## The volume per atom and Debye temperature of crystals that contain carbon from calculation

The table lists the volume per atom and Debye temperature of 7 crystals that contain carbon. All values were calculated with PBEsol in the unnamed plane-wave code.

| crystal | volume per atom (Å³) | elastic Debye temperature (K) |
|---|---|---|
| NbWSiC (Pmm2) | 13.381 | 430 |
| Zr4CN3 (Pm-3m) | 12.020 | 691 |
| TiVMoC2 (R3m) | 10.892 | 688 |
| Zr2MoC2N (P3m1) | 11.584 | 690 |
| Hf3AlC (Cmcm) | 16.974 | 389 |
| ThAl4C4 (I4/m) | 12.376 | 608 |
| Ti2SiC (Pmc2_1) | 11.605 | 772 |

Crystals with a higher Debye temperature mostly have a smaller volume per atom. Compare Zr4CN3 with TiVMoC2. Zr4CN3 has the higher Debye temperature of the two, 691 K against 688 K. Its volume per atom is still larger, 12.020 Å³ against 10.892 Å³. This pair is an exception. The highest Debye temperature in the table belongs to Ti2SiC, with 772 K. The lowest belongs to Hf3AlC, with 389 K.